**Point defects in crystals that contain zirconium: computed gap between filled and empty levels and maximum atomic spin moment**

This table holds 6 point defects in crystals that contain zirconium. Its columns give the gap between filled and empty levels and maximum atomic spin moment. All values came from RPBE calculations in SIESTA. A prior relaxation with PBEsol supplied the crystal structures.

<table>
<tr><th>crystal</th><th>crystal structure</th><th>defect</th><th>gap between filled and empty levels (eV)</th><th>max. spin moment of an atom (μB)</th></tr>
<tr><td>ZrHfSi2O8</td><td>I-4m2</td><td>Sb-doped, cell of 36 atoms</td><td>0.664</td><td>0.338</td></tr>
<tr><td>ZrO2</td><td>P4_2/nmc</td><td>Cu-doped, cell of 24 atoms</td><td>0.493</td><td>0.356</td></tr>
<tr><td>ZrHfO4</td><td>P2_1/m</td><td>Hf vacancy, cell of 23 atoms</td><td>0.729</td><td>0.993</td></tr>
<tr><td>ZrHf2TiO8</td><td>C222</td><td>N-doped, cell of 48 atoms</td><td>0.749</td><td>0.676</td></tr>
<tr><td>ZrTiO4</td><td>P2/c</td><td>V-doped, cell of 36 atoms</td><td>0.533</td><td>0.906</td></tr>
<tr><td>ZrHf2Sn3N8</td><td>P1</td><td>Sn vacancy (site 3 of 3), cell of 27 atoms</td><td>0.185</td><td>0.749</td></tr>
</table>

In these crystals, the maximum atomic spin moment did not follow the gap between filled and empty levels in any clear way. Of all the crystals, the Hf vacancy in ZrHfO4 reached the largest maximum atomic spin moment: 0.993 μB. Sb-doped ZrHfSi2O8 had the smallest maximum atomic spin moment: 0.338 μB.